**Crystals that contain copper compared by mean nearest-neighbour distance and density**

The table lists mean nearest-neighbour distance and density for 8 crystals that contain copper, calculated with PW91 in SIESTA. Unlike the other columns, the mean atomic mass comes from the formula and was not calculated.

| crystal | structure | mean nearest-neighbour distance (Å) | density (g/cm³) | mean atomic mass (u) |
|---|---|---|---|---|
| Ba2CuTe3 | P-6 | 2.8344 | 4.074 | 120.17 |
| CuRu2 | CdI2 type | 2.6256 | 10.852 | 88.56 |
| CuSbSe2 | Pnma | 2.4890 | 5.790 | 85.81 |
| YCu5 | P6/mmm | 2.5688 | 7.573 | 67.77 |
| ZnCu2SnSe2S2 | C2 | 2.3753 | 4.972 | 66.66 |
| Ba2LuCu3O6 | P4/mmm | 2.0925 | 6.759 | 61.36 |
| Al6CoCu4Ru | P2/m | 2.5011 | 5.670 | 48.01 |
| MnCoCu2O4 | I-4m2 | 2.0185 | 6.393 | 38.12 |

The mean nearest-neighbour distance and the mean atomic mass tend to rise together: a larger mean nearest-neighbour distance usually comes with a higher mean atomic mass. Al6CoCu4Ru and ZnCu2SnSe2S2 go against this. The mean nearest-neighbour distance is 2.5011 Å for Al6CoCu4Ru and 2.3753 Å for ZnCu2SnSe2S2, while the mean atomic mass is 48.01 u for Al6CoCu4Ru and 66.66 u for ZnCu2SnSe2S2, so Al6CoCu4Ru has the lower mean atomic mass despite its larger mean nearest-neighbour distance. For CuSbSe2 and Al6CoCu4Ru the mean nearest-neighbour distance is almost the same, 2.4890 Å and 2.5011 Å, but the mean atomic masses differ clearly, at 85.81 u and 48.01 u. The largest mean nearest-neighbour distance in the table belongs to Ba2CuTe3, at 2.8344 Å. At the other end is MnCoCu2O4, with 2.0185 Å. Calculations of this kind do not show whether all of these crystals can be made, and some of them exist only on paper.